## Densities of states near the Fermi level across crystals of space group P-62m

Here are densities of states near the Fermi level for 14 crystals of space group P-62m. None of these are measured. They were calculated with r2SCAN+rVV10 in VASP. Before these calculations, the structures had been relaxed with PBEsol. The mean atomic mass is not a calculated result. It follows from the formula.

```
crystal    DOS within 0.2 eV of the Fermi level (states/eV per atom)  mean atomic mass (u)
Pt2Si                                                            0.2                 139.4
NbCrPb                                                           0.7                 117.4
TaMnSi                                                           0.8                  88.0
LaZnNi                                                           0.7                  87.7
Hf3P2S3                                                          0.1                  86.7
Zr3Cu4Ge2                                                        0.3                  74.8
YAlPd                                                            0.6                  74.1
NbCrGe                                                           0.5                  72.5
Sn3P2S3                                                          0.4                  64.3
Sc6FeSb2                                                         0.9                  63.2
MnPdSi                                                           0.5                  63.1
NbMnSi                                                           0.9                  58.6
YAlNi                                                            0.7                  58.2
NbCrSi                                                           0.5                  57.7
```

Knowing the density of states near the Fermi level of a crystal here does not help to guess its mean atomic mass. For the 3 crystals that contain manganese, the mean density of states near the Fermi level comes to 0.7 states/eV per atom. For all other crystals, it comes to 0.5 states/eV per atom.